### Density, volume per atom and band gap for a set of crystals that contain sulfur

Listed are 11 crystals that contain sulfur together with their density, volume per atom and band gap. The numbers come from calculations with revPBE+D3(BJ), run in SIESTA.

| crystal | structure | density (g/cm³) | volume per atom (Å³) | band gap (eV) |
|---|---|---|---|---|
| ZnAl2S4 | spinel | 3.3 | 17.713 | 2.56 |
| ZnAl2S4 | R3m | 3.1 | 18.822 | 0.30 |
| Al2CdS4 | spinel | 3.7 | 19.094 | 2.68 |
| ZnS | wurtzite | 4.1 | 19.721 | 2.62 |
| Cu2ZnSnS4 | I-4 | 4.6 | 19.722 | 0.38 |
| SnSeS | P3m1 | 5.4 | 23.461 | 0.50 |
| Zn3TeSeS | Cm | 5.1 | 23.548 | 1.36 |
| Al8Te2Se3S3 | P3m1 | 3.5 | 23.909 | 0.34 |
| Ga8Te2Se3S3 | P3m1 | 4.9 | 24.193 | 0.41 |
| Cd2SeS | P3m1 | 5.2 | 26.777 | 1.01 |
| In8Te2Se3S3 | P3m1 | 5.4 | 29.014 | 0.20 |

As a rough rule in this set, the larger the volume per atom, the higher the density, with some pairs breaking the pattern. There are exceptions, Al8Te2Se3S3 among them. Its volume per atom (23.909 Å³) is larger than that of Cu2ZnSnS4 (19.722 Å³), while its density (3.5 g/cm³) is lower than that of Cu2ZnSnS4 (4.6 g/cm³). Mean atomic mass in u, divided by volume per atom in Å³, and multiplied by 1.6605: that is the density in g/cm³. A similar volume per atom does not guarantee a similar density. Compare SnSeS (23.461 Å³, 5.4 g/cm³) with Al8Te2Se3S3 (23.909 Å³, 3.5 g/cm³).